For 11 crystals that contain magnesium, effective hole mass and band gap as calculated with WC using FLEUR. Geometries come from a relaxation with PBE. Mean atomic mass: from the formula, not from the calculations.

| crystal | hole mass (mₑ) | mean atomic mass (u) | band gap (eV) |
|---|---|---|---|
| MgZnTe2 (P-4m2) | 0.270 | 86.22 | 1.36 |
| MgTe (zinc blende) | 0.402 | 75.95 | 2.20 |
| Mg2AsI (R3m) | 0.304 | 62.61 | 0.64 |
| BaMg2AsP (P4mm) | 0.521 | 58.37 | 1.12 |
| CsMgCl3 (P6_3/mmc) | 2.314 | 52.71 | 5.02 |
| SrMgS2 (R-3m) | 0.462 | 44.01 | 2.52 |
| MgZnO2 (R-3m) | 1.088 | 30.42 | 2.35 |
| MgZnO2 (P-4m2) | 0.792 | 30.42 | 1.80 |
| Mg3SO2 (P-3m1) | 0.483 | 22.83 | 0.41 |
| Mg2TiSiO6 (R3) | 1.578 | 22.06 | 3.37 |
| MgO (rock salt) | 0.838 | 20.15 | 4.42 |

- Mostly, a crystal with a larger band gap also has a larger effective hole mass.
- For MgZnTe2 the band gap is larger than for Mg3SO2 (1.36 eV, 0.41 eV), but the effective hole mass is smaller (0.270 mₑ, 0.483 mₑ).
- The largest effective hole mass belongs to CsMgCl3 at 2.314 mₑ, the smallest effective hole mass to MgZnTe2 at 0.270 mₑ.